Below are 10 molybdenum vacancies in crystals that contain carbon. For each one the table gives the maximum shift of a host atom, defect formation energy and outward shift of the neighbours, as calculated with PET-OMat-S in UPET 0.3.1.

```
crystal   crystal structure                                              defect  max. shift of a host atom (Å)  defect formation energy (eV)  mean outward shift of neighbours (Å)
HfMoC                  P3m1                        Mo vacancy, cell of 26 atoms                           0.13                          3.72                                 0.086
WMoC                   P3m1                        Mo vacancy, cell of 26 atoms                           0.06                          2.51                                -0.059
MoC                 WC type                        Mo vacancy, cell of 35 atoms                           0.09                          5.09                                 0.090
TiMoCN                 P3m1  Mo vacancy (next to 3 C and 3 N), cell of 31 atoms                           0.47                          4.59                                 0.140
CrMoC2                P-3m1                        Mo vacancy, cell of 35 atoms                           0.06                          4.36                                 0.011
Hf2Mo2C3                R3m          Mo vacancy (6-fold site), cell of 27 atoms                           0.09                          4.76                                 0.044
TiMoC2                 R-3m                        Mo vacancy, cell of 27 atoms                           0.06                          3.74                                 0.004
TaWMo2C4               P3m1          Mo vacancy (site 2 of 2), cell of 31 atoms                           0.13                          6.52                                 0.109
WMo2C3                P-6m2                        Mo vacancy, cell of 23 atoms                           0.08                          5.96                                 0.077
NbAlMoC               P-6m2                        Mo vacancy, cell of 31 atoms                           0.06                          2.38                                -0.030
```

For outward shift of the neighbours, the extremes are the Mo vacancy in TiMoCN (0.140 Å), with the largest value, and the Mo vacancy in WMoC (-0.059 Å), with the smallest value. There is a general tendency for the maximum shift of a host atom to be larger in crystals whose outward shift of the neighbours is larger. Exceptions exist. For the Mo vacancy in MoC, the outward shift of the neighbours is 0.090 Å and the maximum shift of a host atom 0.09 Å, for the Mo vacancy in HfMoC they are 0.086 Å and 0.13 Å, so the outward shift of the neighbours of the Mo vacancy in MoC is larger while its maximum shift of a host atom is smaller. For the defects, charge is zero, and energies are for exchanging atoms with the pure elements.